Here we collect calculated Fermi velocity, degree of spin polarisation near the Fermi level, density of states near the Fermi level and maximum atomic spin moment for 12 crystals of the CsCl type. The calculations used LDA (VWN) and were run in FLEUR. The crystal structures had been relaxed with PBEsol before these calculations.

| crystal | mean Fermi velocity (×10⁵ m/s) | degree of spin polarisation (%) | DOS within 0.2 eV of the Fermi level (states/eV per atom) | max. spin moment of an atom (μB) |
|---|---|---|---|---|
| DyMg | 0.4 | 86 | 8.510 | 4.7 |
| ErMg | 0.6 | 85 | 5.957 | 2.3 |
| CoNi | 2.1 | 79 | 1.834 | 1.6 |
| FeNi | 2.3 | 83 | 1.623 | 2.6 |
| FePt | 3.0 | 82 | 1.507 | 3.0 |
| TiCu | 2.4 | 6 | 1.298 | 0.5 |
| TiAg | 2.5 | 1 | 1.270 | 0.6 |
| MnAl | 2.6 | 83 | 1.093 | 1.8 |
| AlFe | 3.2 | 65 | 1.089 | 0.7 |
| BeCo | 3.5 | 46 | 0.949 | 0.4 |
| MnAu | 5.5 | 54 | 0.715 | 3.8 |
| MnZn | 2.8 | 63 | 0.605 | 2.7 |

Crystals with a higher Fermi velocity mostly have a lower density of states near the Fermi level, though this is a tendency and not a strict rule. Compare FePt with TiAg. Although FePt has the higher Fermi velocity (3.0 ×10⁵ m/s versus 2.5 ×10⁵ m/s), its density of states near the Fermi level of 1.507 states/eV per atom is higher than the 1.270 states/eV per atom of TiAg. The same kind of deviation appears when AlFe is compared with MnZn. The Fermi velocity is higher for AlFe than for MnZn, at 3.2 ×10⁵ m/s and 2.8 ×10⁵ m/s respectively, whereas the density of states near the Fermi level is higher for AlFe than for MnZn, at 1.089 states/eV per atom against 0.605 states/eV per atom.